## Band gap and density for a set of crystals of space group P-1 that contain fluorine

I ran PBEsol calculations in GPAW for 6 crystals of space group P-1 that contain fluorine, and the table below gives the band gap and density that came out of them. The mean atomic mass is listed only for reference, since it follows from the formula rather than from the calculations.

\begin{tabular}{lrrr}
\hline
crystal & band gap (eV) & density (g/cm³) & mean atomic mass (u) \\
\hline
Mg2ZnNiF8 & 1.6 & 4.0 & 27.06 \\
Mg4Zn2CoNiF16 & 0.5 & 4.0 & 27.07 \\
Mg2ZnCoF8 & 0.5 & 4.0 & 27.08 \\
FeCuPt2F12 & 0.0 & 6.0 & 46.10 \\
AgGeF6 & 0.0 & 4.6 & 36.81 \\
AgSnF6 & 0.0 & 4.7 & 42.57 \\
\hline
\end{tabular}

If you separate out the 3 crystals that contain zinc, their mean density is 4.0 g/cm³, against 5.1 g/cm³ for the remaining ones. The density follows the mean atomic mass fairly well, in the sense that crystals whose mean atomic mass is higher mostly have a higher density too.